6 point defects in crystals that contain oxygen were calculated with PBEsol+U in VASP 6.6.1. The table gives their maximum atomic spin moment and maximum gap near the Fermi level. The calculations used structures previously relaxed with PBEsol.

| crystal | crystal structure | defect | max. spin moment of an atom (μB) | max. gap near the Fermi level (eV) |
|---|---|---|---|---|
| TaNbV2O10 | P4 | 10% N | 0.45 | 1.0 |
| Zn3CdO4 | Amm2 | 8.33% Cu | 0.75 | 0.8 |
| HfO2 | P2_1/c | 25% Cu | 0.33 | 3.6 |
| CaZnO2 | P3m1 | Ag-doped, cell of 48 atoms | 0.33 | 1.4 |
| ScAlO3 | R3m | Ti-doped, cell of 35 atoms | 0.89 | 2.1 |
| Mg2TiO4 | Imma | N-doped, cell of 28 atoms | 0.50 | 1.5 |

The maximum gap near the Fermi level is largest for HfO2 with 25% Cu at 3.6 eV and smallest for Zn3CdO4 with 8.33% Cu at 0.8 eV. The maximum gap near the Fermi level and the maximum atomic spin moment do not follow each other in any clear way here.